# Crystals that contain cadmium: band gaps

Calculations with r2SCAN+rVV10 in VASP supplied the band gaps shown for the 11 crystals that contain cadmium in this table. Structural relaxation was done separately, with PBE, prior to the calculations reported here. The column of mean atomic masses is derived from the formulas and is independent of the calculations.

\begin{tabular}{lrrr}
\hline
crystal & structure & mean atomic mass (u) & band gap (eV) \\
\hline
CdAl2O4 & Pnma & 33 & 2.95 \\
GaInCdO4 & R3m & 52 & 0.99 \\
In2CdO4 & spinel & 58 & 1.33 \\
Zr4CdGeC2 & P-6m2 & 72 & 0.00 \\
Zn4CdSe5 & I-4m2 & 77 & 1.41 \\
MgCd2SnSe4 & Pmm2 & 85 & 1.13 \\
MnCdAsI & P3m1 & 92 & 0.00 \\
InCd2P & Cmcm & 93 & 0.00 \\
CdCu2SiTe4 & I-42m & 97 & 0.60 \\
TiBeCdPb2 & P4/nmm & 117 & 0.00 \\
CdHg4Se5 & I-4m2 & 131 & 0.00 \\
\hline
\end{tabular}

A mean band gap of 1.76 eV is found for the 3 crystals that contain oxygen, compared with 0.39 eV for all other entries. Crystals with a higher mean atomic mass tend to have a smaller band gap, though the trend is not strict. Among the crystals that break the pattern are Zn4CdSe5 and GaInCdO4, where a higher mean atomic mass for Zn4CdSe5 (77 u against 52 u) goes with a larger band gap (1.41 eV against 0.99 eV).